Overview of mean nearest-neighbour distance, maximum atomic spin moment and work function for films with (010) faces

Here we collect 14 films with (010) faces and their mean nearest-neighbour distance, maximum atomic spin moment and work function. Every value was calculated with PBE, using Quantum ESPRESSO.

```
crystal        crystal structure                    film  mean nearest-neighbour distance (Å)  max. spin moment of an atom (μB)  work function (eV)
ScMnAu4(010)                C2/m                   7.2 Å                                2.737                               4.1               4.037
CoCu3Ag(010)                Imm2                   5.5 Å                                2.546                               1.9               4.466
Cr2SbAs(010)                   –  7 Å, Sb at the surface                                2.518                               2.9               4.777
CoNiPt(010)                 Imm2                   5.4 Å                                2.514                               2.0               4.963
CrAs(010)                      –  7 Å, As at the surface                                2.469                               2.8               4.758
MnIrSi(010)                 Pnma                   7.7 Å                                2.438                               3.6               4.739
MnFeCo2(010)                Immm                   8.1 Å                                2.424                               3.4               4.784
FeCo(010)                 P2_1/m                  10.0 Å                                2.403                               2.8               4.832
ZrTiCrN3(010)               Imm2                   8.8 Å                                2.089                               2.5               3.047
FeCoB(010)                  Ima2                  10.1 Å                                2.045                               2.6               3.827
VBiN2F2(010)                Cmmm                   7.5 Å                                2.006                               0.5               5.732
TiTaO4(010)                 Cmmm                  10.2 Å                                1.966                               0.4               4.211
MgCu2O3(010)                Pmmn                   9.5 Å                                1.963                               0.3               5.452
TiVO4(010)                  Cmmm                  13.2 Å                                1.874                               0.8               5.410
```

Of all crystals in the table, ScMnAu4(010) has the largest maximum atomic spin moment (4.1 μB) and MgCu2O3(010) the smallest maximum atomic spin moment (0.3 μB). On the whole, the maximum atomic spin moment and the mean nearest-neighbour distance go up together: a larger maximum atomic spin moment tends to come with a larger mean nearest-neighbour distance. MnFeCo2(010) and CoCu3Ag(010) do not follow this. The maximum atomic spin moment of MnFeCo2(010) is larger (3.4 μB versus 1.9 μB), but its mean nearest-neighbour distance of 2.424 Å is smaller than the 2.546 Å of CoCu3Ag(010). If we split the table, the 3 crystals that contain oxygen average 0.5 μB in maximum atomic spin moment, and the remaining ones 2.6 μB.